Crystals of space group P2_1/m: effective electron mass and minimum direct gap

Let us work through a set of 17 crystals of space group P2_1/m. Their effective electron mass and minimum direct gap were calculated with GPAW 26.7.0 at the r2SCAN level and are listed below.

| crystal | electron mass (mₑ) | minimum direct gap (eV) |
|---|---|---|
| Si5Sn | 0.27 | 0.5 |
| HfTiSe4 | 0.44 | 0.6 |
| SiGe | 0.26 | 0.9 |
| Ag3SnP7 | 0.36 | 0.9 |
| HfTiS4 | 0.52 | 0.9 |
| ZrHfSe4 | 0.39 | 1.0 |
| CdSnO2 | 0.42 | 1.3 |
| Si2PbN4 | 0.44 | 1.4 |
| Ge2SnN4 | 0.20 | 1.6 |
| TaVO5 | 2.82 | 2.1 |
| Si2SnN4 | 0.42 | 2.9 |
| SnSO3 | 0.74 | 3.3 |
| Y2O3 | 0.98 | 3.3 |
| PbSO3 | 0.70 | 3.7 |
| LaLuO3 | 1.31 | 4.4 |
| Na2ScPCO7 | 4.55 | 5.0 |
| Na2H3CO4F | 0.58 | 6.0 |

In most rows, the effective electron mass is larger when the minimum direct gap is larger. This is a tendency rather than a strict rule. Compare Ge2SnN4 and HfTiSe4. Ge2SnN4 has the larger minimum direct gap, 1.6 eV against 0.6 eV. But its effective electron mass, 0.20 mₑ, is smaller than the 0.44 mₑ of HfTiSe4. The mean effective electron mass is 1.51 mₑ for the 8 crystals that contain oxygen and 0.37 mₑ for those that do not.